Using VASP 6.6.1 with AM05, we calculated the maximum atomic spin moments of 7 crystals that contain yttrium. Here are the numbers. The geometries come from an earlier relaxation with PBEsol. The mean atomic mass column is derived from the formula alone and is not part of the computed results.

| crystal | structure | max. spin moment of an atom (μB) | mean atomic mass (u) |
|---|---|---|---|
| YTa3Mn3Ge6 | P6mm | 2.117 | 94.8 |
| YNb3Mn3Ge6 | P6mm | 2.080 | 74.5 |
| YHf3Mn3Ge6 | P6mm | 2.051 | 94.2 |
| YV3Mn3Ge6 | P6mm | 1.983 | 64.8 |
| CaY2CrO6 | R-3 | 1.912 | 36.6 |
| SrYCoO4 | Cmcm | 0.818 | 42.8 |
| SrYCoO4 | Cmmm | 0.332 | 42.8 |

Looking at the maximum atomic spin moment, YTa3Mn3Ge6 comes out on top with 2.117 μB, and SrYCoO4 (Cmmm) comes last with 0.332 μB. Broadly speaking, the crystals whose mean atomic mass is higher are also the ones whose maximum atomic spin moment is larger. For SrYCoO4 (Cmmm) against CaY2CrO6 it works the other way: the higher mean atomic mass belongs to SrYCoO4 (Cmmm) (42.8 u against 36.6 u), but the maximum atomic spin moment of SrYCoO4 (Cmmm) is smaller (0.332 μB against 1.912 μB). Going down the group in the series YV3Mn3Ge6 1.983 μB, YNb3Mn3Ge6 2.080 μB, YTa3Mn3Ge6 2.117 μB, the maximum atomic spin moment increases at every step.